Effective electron mass and band gap for a set of crystals of space group C2/m that contain nitrogen

This entry collects 9 crystals of space group C2/m that contain nitrogen. For each one, the effective electron mass and band gap were calculated with PBE, and the runs were done in CP2K. The geometries used here come from an earlier relaxation with PBEsol, not with the method that produced the tabulated values.

```
crystal    electron mass (mₑ)  band gap (eV)
Sc3In2N5                 0.49          1.412
Sc2GaBiN4                0.83          1.093
HfSiGe4N8                0.20          1.023
GaIn3N4                  0.09          0.303
YInN2                    0.10          0.581
YGaInN3                  0.12          0.658
Sc4InN5                  0.42          0.736
Sc4GaN5                  0.30          0.417
Sc2AlN3                  0.28          0.392
```

Looking down the table, you will see that a larger effective electron mass mostly comes with a larger band gap, although not in every case. The trend does not hold for HfSiGe4N8 compared with Sc4GaN5. Although HfSiGe4N8 has the larger band gap, 1.023 eV against 0.417 eV, its effective electron mass of 0.20 mₑ is smaller than the 0.30 mₑ of Sc4GaN5. The same kind of exception appears for YInN2 and Sc2AlN3. The band gap of YInN2 is larger (0.581 eV against 0.392 eV for Sc2AlN3), and still its effective electron mass is smaller, with 0.10 mₑ compared with 0.28 mₑ. For the 5 entries that contain scandium, the effective electron mass averages 0.46 mₑ. For all other entries the average is 0.13 mₑ.

With PBE, calculated band gaps usually come out too small compared with measurement.